# Crystals that contain rhenium: net spin moments per atom

For 10 crystals that contain rhenium I calculated the net spin moments per atom with r2SCAN+rVV10, using VASP 6.6.1, and collected the results below. The crystal structures were relaxed with PBE+D3(BJ) beforehand. No calculation is behind the mean atomic mass. It is read off the formula.

```
crystal            mean atomic mass (u)  net moment per atom (μB)
ReWTeSe3 (Imm2)                  122.43                      0.15
HfReWMoSe8 (Pmm2)                106.35                      0.03
ReWTeS3 (P3m1)                    98.97                      0.12
Pt3ReSe2S6 (P2/m)                 93.48                      0.20
TiReSe4 (P-6m2)                   91.66                      0.14
TaReSeS3 (P3m1)                   90.39                      0.08
ReSnS4 (P2_1/m)                   72.19                      0.15
ZrReS4 (P-6m2)                    67.61                      0.02
V3ReSe4S4 (P-6m2)                 65.26                      0.27
VReMo2S8 (P-6m2)                  57.13                      0.14
```

Of all the crystals here, ZrReS4 has the smallest net spin moment per atom, 0.02 μB, and V3ReSe4S4 the largest, 0.27 μB. Net spin moment per atom and mean atomic mass don't follow each other in any obvious way here.

These results don't show whether each crystal can be made. Some have only been described on paper.